**Band gap and electron affinity across films with (11-20) faces that contain oxygen**

The table below lists 14 films with (11-20) faces that contain oxygen with their band gap and electron affinity, all of them calculated with HSE06@PBE in GPAW. The starting point is a set of structures relaxed with PBEsol, a different method from the one behind these results.

```
crystal	crystal structure	film	band gap (eV)	electron affinity (eV)
LaLuO3(11-20)	P3m1	7.5 Å	4.37	1.12
LaAgO2(11-20)	R-3m	7.6 Å	3.86	1.44
LaLuY2O6(11-20)	P3m1	3.7 Å	4.34	1.45
LiAlO2(11-20)	R-3m	14.0 Å	5.25	1.89
YAlO3(11-20)	R-3c	7.9 Å	5.66	2.08
Al2O3(11-20)	R3m	6.0 Å	5.82	2.23
MgO(11-20)	wurtzite	9.9 Å	4.74	2.26
LiGaO2(11-20)	R-3m	8.7 Å	4.29	2.99
Mg2Zn2Se3O(11-20)	–	8 Å, O at the surface	3.23	3.14
AlBiO3(11-20)	R3c	8.0 Å	3.26	3.32
MgZn2O3(11-20)	P3m1	9.7 Å	3.36	3.79
Y3Al3Se2O7(11-20)	–	8 Å, Se at the surface	3.79	3.83
Zn5Cd3Sn2O10(11-20)	–	8 Å, Sn at the surface	2.18	3.98
InAgGe2O6(11-20)	R-3	7.8 Å	2.52	5.16
```

On the whole, the larger the band gap, the smaller the electron affinity, as a rule rather than without fail. An exception is Al2O3(11-20): its band gap is larger than that of LaLuO3(11-20) (5.82 eV against 4.37 eV), yet its electron affinity is larger (2.23 eV against 1.12 eV).